Calculated mean nearest-neighbour distance and effective electron mass for 11 crystals that contain silicon are tabulated here. Method: LAK, program: VASP. The atomic mass column is taken from the formula and was not calculated.

| crystal | structure | mean atomic mass (u) | mean nearest-neighbour distance (Å) | electron mass (mₑ) |
|---|---|---|---|---|
| SiC7 | P-43m | 14.02 | 1.6369 | 0.407 |
| SiO2 | rutile | 20.03 | 1.7606 | 0.435 |
| TiSiO4 | P-42_1m | 23.32 | 1.8060 | 2.452 |
| Sc2Si2O7 | C2/m | 23.46 | 1.7112 | 1.978 |
| HfTiSi2O8 | Immm | 34.21 | 1.8373 | 0.975 |
| Sr4MgCdSi4O14 | P-4 | 34.31 | 1.8056 | 0.490 |
| CsKSiF6 | F-43m | 34.90 | 2.0000 | 0.535 |
| SnSiO4 | F-43m | 35.13 | 1.6581 | 0.512 |
| HfSiSn2O8 | Immm | 47.67 | 1.9148 | 0.338 |
| ZrHf2SiO8 | I-4m2 | 50.36 | 1.8447 | 0.627 |
| Hf3SiO8 | Immm | 57.63 | 1.9161 | 0.879 |

Across these entries the mean nearest-neighbour distance and the effective electron mass vary without a clear pattern between them. Of all entries, TiSiO4 has the largest effective electron mass at 2.452 mₑ, while HfSiSn2O8 has the smallest at 0.338 mₑ.